# Worked example: density and formation energy of crystals of three elements

Here are 8 crystals of three elements together with their density and formation energy. These values are calculated, not measured: the method is r2SCAN+D3(BJ)+SOC, and the program is the unnamed code.

| crystal | structure | density (g/cm³) | formation energy (eV/atom) |
|---|---|---|---|
| ScSiS3 | P-31m | 2.65 | -1.483 |
| Mg2TeSe | I-42d | 3.62 | -1.232 |
| ScSiTe3 | P-31m | 4.97 | -0.805 |
| LaRhSi | P2_13 | 6.97 | -1.054 |
| ZrMoN2 | P-6m2 | 8.25 | -1.062 |
| HfMoN2 | P-6m2 | 11.78 | -1.007 |
| Hf5NbC3 | P31m | 11.97 | -0.735 |
| Ta3WC4 | Pm-3m | 14.89 | -0.496 |

Comparing the columns, crystals with a higher density mostly have a higher formation energy as well. A departure from this is found for ZrMoN2 and ScSiTe3. Although the density of ZrMoN2 is higher (8.25 g/cm³ versus 4.97 g/cm³), its formation energy is lower (-1.062 eV/atom versus -0.805 eV/atom).